**Calculated volume per atom, band gap and density for crystals that contain lithium**

For 9 crystals that contain lithium, volume per atom, band gap and density as calculated with PBEsol using Quantum ESPRESSO. Unlike the other columns, mean atomic mass follows directly from the formula.

| crystal | volume per atom (Å³) | band gap (eV) | mean atomic mass (u) | density (g/cm³) |
|---|---|---|---|---|
| Li3PdOs3O8 (R-3m) | 10.213 | 0.00 | 55.1 | 9.0 |
| LiNi3H4 (Pm-3m) | 6.107 | 0.00 | 23.4 | 6.4 |
| Li2AgSb (F-43m) | 17.525 | 0.23 | 60.9 | 5.8 |
| Li2MnFeO4 (P2) | 8.719 | 0.00 | 23.6 | 4.5 |
| LiNbSe3 (P4mm) | 27.614 | 0.00 | 67.4 | 4.1 |
| LiI (CsCl type) | 27.638 | 2.15 | 66.9 | 4.0 |
| LiGaPdCl6 (P-31c) | 19.543 | 0.00 | 44.0 | 3.7 |
| NaLi3F4 (Pm-3m) | 9.482 | 7.69 | 15.0 | 2.6 |
| LiCl (CsCl type) | 16.837 | 4.42 | 21.2 | 2.1 |

On the whole, the larger the band gap, the lower the density. Against the trend, Li2AgSb has a larger band gap than LiGaPdCl6, 0.23 eV against 0.00 eV, while its density of 5.8 g/cm³ is higher than the 3.7 g/cm³ of LiGaPdCl6. The highest density belongs to Li3PdOs3O8 at 9.0 g/cm³, the lowest density to LiCl at 2.1 g/cm³.

These calculations do not show whether all of these crystals can be made. Some exist only on paper.